For 16 crystals that contain selenium, the effective electron mass, effective hole mass, band gap and formation energy were computed at the LDA level with SIESTA 5.4.2. The table gives the results.

| crystal | structure | electron mass (mₑ) | hole mass (mₑ) | band gap (eV) | formation energy (eV/atom) |
|---|---|---|---|---|---|
| Mg5Se2S3 | R3m | 0.22 | 0.73 | 2.701 | −1.4194 |
| AlAgSeS | Cc | 0.17 | 0.44 | 1.611 | −0.7135 |
| MgCd2Se2S | P2_1 | 0.13 | 0.35 | 1.486 | −0.8358 |
| GeSe2 | Fdd2 | 0.98 | 2.78 | 1.313 | −0.1521 |
| Zn6Te5Se | P31m | 0.09 | 0.22 | 1.165 | −0.2866 |
| Mg2Cd2TeSeS2 | Amm2 | 0.15 | 0.39 | 1.116 | −0.8977 |
| MgZn2CdSe4 | P3m1 | 0.10 | 0.37 | 1.064 | −0.7098 |
| Al3InSe4 | Cm | 0.38 | 0.31 | 1.019 | −0.6670 |
| Cd3Se2S | Cmc2_1 | 0.08 | 0.22 | 0.821 | −0.5795 |
| Al2CuAsSe2 | I-4m2 | 0.16 | 0.34 | 0.805 | −0.5345 |
| GaCuSeS | Cc | 0.10 | 0.26 | 0.702 | −0.5682 |
| Al4TeSe2S | R3m | 0.41 | 0.30 | 0.626 | −0.6546 |
| Zn2TeSe | P3m1 | 0.08 | 0.20 | 0.526 | −0.3588 |
| Zn4Te2SeS | P3m1 | 0.11 | 0.23 | 0.475 | −0.3954 |
| TiZnCu2Se2S2 | Fmm2 | 1.07 | 0.78 | 0.397 | −0.6423 |
| MgMnTeSe | Pmm2 | 1.41 | 0.36 | 0.358 | −0.4022 |

The effective hole mass spans from 0.20 mₑ for Zn2TeSe to 2.78 mₑ for GeSe2. As the effective electron mass grows, the effective hole mass tends to grow with it, though not in every case. Al4TeSe2S and Mg2Cd2TeSeS2 go against this tendency. Al4TeSe2S has the larger effective electron mass (0.41 mₑ against 0.15 mₑ), yet its effective hole mass, 0.30 mₑ, is smaller than that of Mg2Cd2TeSeS2, 0.39 mₑ.